# Point defects in crystals that contain nickel: calculated distance to the site's neighbours and change in volume per atom

The table below contains 8 point defects in crystals that contain nickel, together with their distance to the site's neighbours and change in volume per atom as calculated in VASP 6.6.1 with PBEsol.

```
crystal	crystal structure	defect	mean distance to neighbours (Å)	change in volume (%)
MgNi4O8	R-3m	Co-doped, cell of 26 atoms	1.908	-1.5
Ni3S4	Fd-3m	8.33% Fe	2.087	-0.6
BaNi2As2	I4/mmm	10% P	2.191	-0.8
Al6CoNi	P-6m2	4.17% Zn	2.427	-0.4
Ni2PtIrSi4	Pm	25% Ge	2.446	2.4
TiNiSi	Pnma	12.5% Ga	2.504	0.9
Mn2NiPdSb2	R3m	25% V, +2% biaxial strain in the (0001) plane	2.581	0.0
LaNi5	P6/mmm	16.7% K	3.065	0.2
```

Among these crystals, the change in volume per atom of Ni2PtIrSi4 with 25% Ge is the largest, at 2.4 %. That of Co-doped MgNi4O8 is the smallest, at −1.5 %. In most cases, the crystals with a larger distance to the site's neighbours are also those with a larger change in volume per atom.

The tendency does not hold for every pair. For Mn2NiPdSb2 with 25% V, the distance to the site's neighbours is larger than for Ni2PtIrSi4 with 25% Ge (2.581 Å and 2.446 Å), but the change in volume per atom is smaller (0.0 % and 2.4 %). Although the distance to the site's neighbours of Al6CoNi with 4.17% Zn (2.427 Å) is close to that of Ni2PtIrSi4 with 25% Ge (2.446 Å), their change in volume per atom differs clearly: −0.4 % against 2.4 %.